## Crystals that contain bromine: formation energy, refractive index and Poisson's ratio

This page collects the calculated formation energy, refractive index and Poisson's ratio of 6 crystals that contain bromine, obtained with PBEsol in Quantum ESPRESSO 7.5.

```
crystal       structure  formation energy (eV/atom)  long-wavelength refractive index  Poisson's ratio
LiBr           wurtzite                     −1.6671                              1.69             0.37
SrBr2          fluorite                     −2.3018                              1.85             0.34
Rb4Br3F           Pm-3m                     −1.9784                              1.56             0.28
K4BrF3            Pm-3m                     −2.3438                              1.47             0.27
Cs3BrCl2          P-3m1                     −1.9896                              1.60             0.26
Na3Li3Br2Cl4       C2/m                     −1.7796                              1.71             0.25
```

At 0.37, the Poisson's ratio of LiBr is the highest in the table. At 0.25, that of Na3Li3Br2Cl4 is the lowest. Across these crystals, refractive index and Poisson's ratio do not follow each other in any clear way.